The table below lists the distance to the site's neighbours and change in volume per atom of 10 gallium-doped crystals. All values were calculated with PBE in VASP.

| crystal | crystal structure | defect | mean distance to neighbours (Å) | change in volume (%) |
|---|---|---|---|---|
| IrSi | Pnma | Ga-doped, cell of 32 atoms | 2.625 | 0.1 |
| Na2PtO3 | Fddd | Ga-doped, cell of 24 atoms | 2.074 | −0.7 |
| LiC | Immm | Ga-doped, −1.5% biaxial strain in the (100) plane, cell of 32 atoms | 1.822 | 2.6 |
| Ti2SnC | P6_3/mmc | Ga-doped, cell of 32 atoms | 3.046 | −1.1 |
| SiGeO4 | P2_12_12 | Ga-doped, cell of 24 atoms | 1.969 | 1.3 |
| Al4Ni3Pt | P4/mmm | Ga-doped, cell of 32 atoms | 2.638 | 2.1 |
| MgZnSiO4 | Imma | Ga-doped, cell of 28 atoms | 1.883 | 2.6 |
| LiZn | Fd-3m | Ga-doped, cell of 32 atoms | 2.675 | 0.2 |
| AlInS3 | R-3 | Ga-doped, cell of 30 atoms | 2.480 | 0.5 |
| MgZnF4 | Cmmm | Ga-doped, cell of 24 atoms | 2.132 | 2.2 |

Looking down the table, one sees that the change in volume per atom mostly runs opposite to the distance to the site's neighbours: crystals with a larger distance to the site's neighbours usually have a smaller change in volume per atom. The trend does not hold for Ga-doped Al4Ni3Pt and Ga-doped Na2PtO3. Although Ga-doped Al4Ni3Pt has the larger distance to the site's neighbours of the two (2.638 Å against 2.074 Å), its change in volume per atom is larger than that of Ga-doped Na2PtO3 (2.1 % against −0.7 %). Ga-doped IrSi and Ga-doped Al4Ni3Pt have nearly the same distance to the site's neighbours (2.625 Å and 2.638 Å), but their change in volume per atom differs clearly: 0.1 % for Ga-doped IrSi and 2.1 % for Ga-doped Al4Ni3Pt.